With LDA in Elk 10.4.9, the densities of states near the Fermi level were calculated for 11 crystals of space group I4/mmm. The table collects the results. For the crystal structures, a prior relaxation with PBE+D3(BJ) was used. The column for mean atomic mass comes straight from the formula of each crystal, not from the calculations.

| crystal | mean atomic mass (u) | DOS within 0.2 eV of the Fermi level (states/eV per atom) |
|---|---|---|
| MoAs2 | 82 | 0.677 |
| WAs2 | 111 | 0.636 |
| TaAs2 | 110 | 0.440 |
| PdAs2 | 85 | 0.411 |
| WGe2 | 110 | 0.295 |
| PdPb2 | 174 | 0.605 |
| NbAs2 | 81 | 0.469 |
| PdBi2 | 175 | 0.398 |
| PdP2 | 56 | 0.527 |
| WSi2 | 80 | 0.085 |
| WP2 | 82 | 0.557 |

At the top end of the density of states near the Fermi level range stands MoAs2 with 0.677 states/eV per atom. The bottom end is WSi2 with 0.085 states/eV per atom. As far as this table goes, density of states near the Fermi level does not follow mean atomic mass in any clear way. A close match in mean atomic mass does not mean a close match in density of states near the Fermi level. NbAs2 has 81 u and WSi2 80 u, yet the density of states near the Fermi level is 0.469 states/eV per atom for the one and 0.085 states/eV per atom for the other.